The table lists mean nearest-neighbour distance and work function for 15 films with (110) faces. I calculated all values with PBEsol in the unnamed code.

```
crystal	crystal structure	film	mean nearest-neighbour distance (Å)	work function (eV)
Nb4WMo5(110)	P4/mmm	9.0 Å	2.684	4.522
Sc2PtIr(110)	P4/mmm	4.5 Å	2.641	3.738
La3PTe2(110)	I4/mmm	9.5 Å	2.951	3.012
IrRuSi2(110)	–	15 Å, Ru at the surface	2.462	4.899
W4Mo3(110)	I4/mmm	6.7 Å	2.657	4.858
Al6Ni5Ru5Si4(110)	–	10 Å, Si at the surface	2.464	4.971
Fe2CoNi2(110)	I4/mmm	7.0 Å	2.425	4.768
W6Mo(110)	C2/m	8.7 Å	2.614	4.650
CuSe(110)	zinc blende	7.6 Å	2.284	5.572
Zn4NiPdPt2(110)	–	9 Å, Pd at the surface	2.556	4.932
TiSiGe(110)	F222	8.4 Å	2.524	4.058
AuO(110)	P2_1/c	14.0 Å	2.002	6.322
In4Ni(110)	Ccce	5.4 Å	2.576	4.185
WMoSi4(110)	Imma	5.9 Å	2.425	4.911
Al5Fe3(110)	P4/mmm	4.1 Å	2.484	4.512
```

- The work function ranges from 3.012 eV for La3PTe2(110) to 6.322 eV for AuO(110).
- A larger work function tends to go with a smaller mean nearest-neighbour distance, though not in every case.
- W4Mo3(110) and TiSiGe(110) go against this. W4Mo3(110) has the larger work function (4.858 eV against 4.058 eV), yet its mean nearest-neighbour distance is larger: 2.657 Å against 2.524 Å.